For 19 crystals that contain selenium, the table reports the minimum direct gaps. These are calculated values: VASP 6.6.1 was used with r2SCAN throughout. All crystal structures in this set come from an earlier relaxation with PBE+D3(BJ). The column with the mean atomic mass is derived from the formula of each crystal rather than calculated.

```
crystal	structure	minimum direct gap (eV)	mean atomic mass (u)
WMoSe3S	P3m1	1.602	91.5
WTeSe	R3m	1.565	130.1
Sn3Se2S4	P3m1	1.475	71.4
W2Se3S	Cm	1.459	106.1
Mo2SeS3	R3m	1.443	61.2
Sn4SeS7	Cm	1.428	64.9
Sn2SeS3	P3m1	1.357	68.8
WSeS	P3m1	1.323	98.3
GaSe	R3m	1.231	74.3
W3MoSe2S6	P3m1	1.227	83.1
Sn2Se3S	P3m1	1.214	84.4
Mo2Te3Se	P3m1	0.969	108.9
PtSn3Se3S5	Pm	0.917	79.0
W4Se3S5	P3m1	0.857	94.4
ZrSeS	P2_1/m	0.835	67.4
W3MoTe3Se5	Pm	0.814	118.8
WMoTeSe3	P3m1	0.774	107.4
ZrHfSe2S2	Cm	0.762	82.0
TiSn3Se6S2	P3m1	0.557	78.5
```

WMoSe3S has the largest minimum direct gap in this set, 1.602 eV, while TiSn3Se6S2 has the smallest, 0.557 eV. In this table, the mean atomic mass and the minimum direct gap show no clear relation to each other.